In the following table, 8 point defects in crystals that contain bromine are compared by their maximum gap near the Fermi level, maximum shift of a host atom, defect formation energy and outward shift of the neighbours, each value calculated with PBE in the unnamed code.

| crystal | crystal structure | defect | max. gap near the Fermi level (eV) | max. shift of a host atom (Å) | defect formation energy (eV) | mean outward shift of neighbours (Å) |
|---|---|---|---|---|---|---|
| Cs2Rb2BrCl3 | Pmm2 | Cs vacancy (site 2 of 2), +0.8% biaxial strain in the (100) plane, cell of 31 atoms | 4.603 | 0.443 | 4.19 | 0.0 |
| CsKPdBr4 | Pmmm | Br vacancy, cell of 27 atoms | 1.497 | 0.312 | 1.98 | 0.2 |
| MoPBr | – | P vacancy, sheet, cell of 35 atoms | 0.223 | 0.394 | 1.89 | 0.1 |
| RbTl5BrCl5 | Pmmm | Br-on-Cl antisite (site 1 of 3), cell of 24 atoms | 2.582 | 0.067 | 0.22 | 0.1 |
| KBrO3 | R3m | O vacancy, cell of 44 atoms | 2.531 | 0.311 | 0.78 | −0.2 |
| LiBr | rock salt | Li vacancy, cell of 53 atoms | 4.924 | 0.082 | 0.76 | 0.1 |
| CsCu2Br3 | Cmcm | Cu-on-Br antisite (4-fold site), cell of 24 atoms | 1.895 | 0.520 | 2.63 | −0.4 |
| Ag3IBr2 | P-3m1 | I vacancy, cell of 23 atoms | 0.594 | 0.449 | 2.20 | 0.1 |

Where the defect formation energy is higher, the maximum shift of a host atom is mostly larger too. The Cs vacancy in Cs2Rb2BrCl3 and the Cu-on-Br antisite in CsCu2Br3 run against this tendency: the defect formation energy of the Cs vacancy in Cs2Rb2BrCl3 is higher (4.19 eV against 2.63 eV), yet its maximum shift of a host atom is smaller (0.443 Å against 0.520 Å). At one end of the range lies the Cu-on-Br antisite in CsCu2Br3, with a maximum shift of a host atom of 0.520 Å. At the other lies the Br-on-Cl antisite in RbTl5BrCl5, with 0.067 Å.

In what follows, defects are neutral, and each energy assumes that atoms are exchanged with the pure elements.